### Crystals that contain germanium: calculated densities of states near the Fermi level

For 16 crystals that contain germanium I computed densities of states near the Fermi level at the AM05 level in SIESTA. The table gives the values. The mean atomic mass is given by the formula and was not part of the calculations.

| crystal | structure | mean atomic mass (u) | DOS within 0.2 eV of the Fermi level (states/eV per atom) |
|---|---|---|---|
| V4Ge5Sn | I-4 | 68.56 | 0.917 |
| LaNi2Ge2 | I4/mmm | 80.31 | 0.799 |
| VGeSn | Fdd2 | 80.76 | 0.702 |
| GeSnSbCl | Amm2 | 87.14 | 0.456 |
| GeSn5C4 | R3m | 71.42 | 0.316 |
| CoCuSiGe | Pmc2_1 | 55.80 | 0.309 |
| Ni2Pd2Si3Ge | Pm | 60.89 | 0.287 |
| TiTaSi2Ge2 | F222 | 71.71 | 0.281 |
| PdGe | Pnma | 89.53 | 0.262 |
| Li2CuGe | F-43m | 37.51 | 0.254 |
| Pt2SiGe | P2_1/m | 122.72 | 0.246 |
| Si5Ge2C3 | R3m | 32.17 | 0.177 |
| GePb | zinc blende | 139.91 | 0.171 |
| CdGeN2 | R-3m | 53.26 | 0.168 |
| SiGe5C2 | R3m | 51.91 | 0.088 |
| SiGe2Sn | R3m | 73.01 | 0.042 |

In this table, knowing the density of states near the Fermi level of a crystal tells me little about its mean atomic mass. Of all the crystals, V4Ge5Sn has the highest density of states near the Fermi level, at 0.917 states/eV per atom, and SiGe2Sn has the lowest, at 0.042 states/eV per atom. With densities of states near the Fermi level of 0.171 states/eV per atom and 0.168 states/eV per atom, GePb and CdGeN2 are nearly alike in this respect, but not in mean atomic mass, which is 139.91 u and 53.26 u.